Given: the minimum direct gap and effective electron mass of 11 crystals of space group R3, as calculated with LDA in CP2K 2026.2. The structures had been relaxed beforehand with a different method, PBE. The mean atomic mass needs no calculation of the crystal. The formula gives it.

```
crystal	minimum direct gap (eV)	mean atomic mass (u)	electron mass (mₑ)
ZnCd5Se6	0.3	92	0.035
AlNi2SbO6	0.6	36	0.349
Cd2GeSnO6	1.0	51	0.142
AlIn3O6	1.5	47	0.185
Mg5ZnSe6	1.9	55	0.153
ScBi3O6	2.1	77	0.857
ScAlIn2O6	2.6	40	0.314
ScGa3O6	3.0	35	0.301
ScAlBi2O6	3.2	59	0.967
LaSc2AlO6	4.1	35	0.996
ScAl3O6	5.0	22	2.472
```

Where the minimum direct gap is larger, the effective electron mass tends to be larger as well. The tendency does not hold for Mg5ZnSe6 against AlNi2SbO6. With a minimum direct gap of 1.9 eV against 0.6 eV, Mg5ZnSe6 still has an effective electron mass of 0.153 mₑ, which is smaller than the 0.349 mₑ of AlNi2SbO6.

The tendency fails for ScGa3O6 and ScBi3O6 too. With 3.0 eV against 2.1 eV, the minimum direct gap of ScGa3O6 is larger, yet its effective electron mass, 0.301 mₑ, is smaller than the 0.857 mₑ found for ScBi3O6. ScAl3O6 has the largest effective electron mass in the table, 2.472 mₑ. ZnCd5Se6 has the smallest effective electron mass, 0.035 mₑ.